Calculated values of electron affinity, ionisation energy and minimum direct gap follow for 8 films with (11-20) faces that contain arsenic. Method: PBE+D3. Program: CP2K 2026.2. The structures had been relaxed beforehand with PBEsol.

| crystal | crystal structure | film | electron affinity (eV) | ionisation energy (eV) | minimum direct gap (eV) |
|---|---|---|---|---|---|
| Al5As4P(11-20) | R3m | 8.0 Å | 4.35 | 5.5 | 1.4 |
| GaIn4As3P2(11-20) | R3m | 6.3 Å | 4.57 | 5.0 | 0.7 |
| GaIn4As2P3(11-20) | R3m | 6.2 Å | 4.60 | 5.1 | 0.7 |
| Al2AsP(11-20) | R3m | 7.9 Å | 4.25 | 5.5 | 1.6 |
| Al2SbAs(11-20) | P3m1 | 4.2 Å | 3.81 | 5.5 | 1.8 |
| AlInAsP(11-20) | P3m1 | 8.1 Å | 3.91 | 5.4 | 1.7 |
| MgGeAsP(11-20) | R3m | 8.0 Å | 4.54 | 4.9 | 0.5 |
| AlGa2As3(11-20) | P3m1 | 10.1 Å | 4.31 | 5.1 | 1.2 |

As a rule, though with exceptions, a crystal with a larger minimum direct gap here has a smaller electron affinity. One exception: GaIn4As2P3(11-20) has a larger minimum direct gap than MgGeAsP(11-20), 0.7 eV against 0.5 eV, but a larger electron affinity, 4.60 eV against 4.54 eV.